### Calculated maximum shift of a host atom and defect formation energy for point defects in crystals that contain platinum

We calculate the maximum shift of a host atom and defect formation energy of 20 point defects in crystals that contain platinum with MACE-MPA-0 in MACE and collect the values in the table below.

| crystal | crystal structure | defect | max. shift of a host atom (Å) | defect formation energy (eV) |
|---|---|---|---|---|
| Rb2PtBr6 | Fm-3m | Br interstitial, cell of 37 atoms | 0.64 | 0.5 |
| PdPtTe2Se2 | Pm | Pt vacancy, cell of 23 atoms | 0.53 | 1.7 |
| YPtBi | R3m | O interstitial, −1.5% biaxial strain in the (111) plane, cell of 25 atoms | 0.49 | -1.7 |
| PdPtSiGe | Pmc2_1 | Pt interstitial, cell of 33 atoms | 0.42 | 1.0 |
| Ni3Pd2PtSi3 | Amm2 | Pt-on-Si antisite (next to 6 Ni, 2 Pd and 1 Pt), cell of 36 atoms | 0.22 | 2.9 |
| PtSnS4 | Imma | Sn-on-Pt antisite, cell of 24 atoms | 0.20 | -0.2 |
| CoPtSi4 | R-3m | Pt interstitial, cell of 25 atoms | 0.19 | 1.9 |
| Pt2MoSi3 | Pmc2_1 | Pt vacancy (5-fold site), cell of 23 atoms | 0.19 | 2.1 |
| Pt8Si5Ge3 | Pm | Si vacancy (site 1 of 4), cell of 31 atoms | 0.15 | 1.3 |
| InPt5P | P4/mmm | In-on-P antisite, cell of 28 atoms | 0.15 | 2.0 |
| PtS2 | – | Pt vacancy, sheet, cell of 35 atoms | 0.14 | 4.0 |
| AlInPt | I-4m2 | In vacancy, +3.6% biaxial strain in the (001) plane, cell of 23 atoms | 0.14 | 2.0 |
| Al3NiCuPt | P4mm | Pt vacancy, cell of 23 atoms | 0.12 | 1.6 |
| SrPtGe3 | I4mm | Sr vacancy, cell of 24 atoms | 0.08 | 2.9 |
| FeHgPt2 | P4/mmm | Fe vacancy, cell of 31 atoms | 0.06 | 1.4 |
| CuPt | R-3m | Pt-on-Cu antisite, cell of 32 atoms | 0.05 | -0.1 |
| PtSe2 | – | Pt-on-Se antisite, sheet, cell of 36 atoms | 0.04 | 1.6 |
| CoNiPt | P3m1 | Ni vacancy, cell of 26 atoms | 0.04 | 1.5 |
| Al4CuPt | P4/mmm | Pt-on-Cu antisite, cell of 24 atoms | 0.03 | -2.0 |
| InPt5As | P4/mmm | As-on-In antisite, cell of 28 atoms | 0.03 | 1.5 |

We split the table: the 3 crystals that contain palladium average 0.39 Å in maximum shift of a host atom, the others 0.16 Å. The defect formation energy and the maximum shift of a host atom show no clear relation in this table. The defect energies are for neutral defects, with atoms exchanged with the pure elements.